**Computed lattice parameter b, density and mean nearest-neighbour distance for crystals of space group Pmc2_1**

We calculate the lattice parameter b, density and mean nearest-neighbour distance of 11 crystals of space group Pmc2_1 with GFN1-xTB, using tblite 0.8.0, and collect the values in the table below. We take the mean atomic mass from the formula, not from the calculations.

| crystal | b (Å) | density (g/cm³) | mean atomic mass (u) | mean nearest-neighbour distance (Å) |
|---|---|---|---|---|
| Cu2IBr | 7.2881 | 5.10 | 83 | 2.5785 |
| Cu2ICl | 7.0567 | 4.79 | 72 | 2.4773 |
| Ga2AsP | 6.9534 | 4.39 | 61 | 2.4543 |
| GaInP2 | 7.0562 | 4.25 | 62 | 2.4525 |
| SiGe | 5.6791 | 3.62 | 50 | 2.4454 |
| GaAlAs2 | 6.9046 | 4.49 | 62 | 2.4351 |
| W2SeS3 | 5.5648 | 8.62 | 90 | 2.4310 |
| AlInP2 | 6.9783 | 3.56 | 51 | 2.4259 |
| AlGaAsP | 6.8491 | 3.79 | 51 | 2.4036 |
| GaAlP2 | 6.8317 | 3.00 | 40 | 2.4031 |
| Al2AsP | 6.7763 | 3.09 | 40 | 2.3897 |

- The largest mean nearest-neighbour distance belongs to Cu2IBr (2.5785 Å), the smallest to Al2AsP (2.3897 Å).
- A larger mean nearest-neighbour distance tends to go with a higher density in this table.
- Counter to this tendency, the density of Ga2AsP (4.39 g/cm³) is lower than that of W2SeS3 (8.62 g/cm³), even though the mean nearest-neighbour distance of Ga2AsP is larger (2.4543 Å vs 2.4310 Å).
- GaAlAs2 and W2SeS3 have nearly the same mean nearest-neighbour distance (2.4351 Å and 2.4310 Å) but clearly different values of the density (4.49 g/cm³ and 8.62 g/cm³).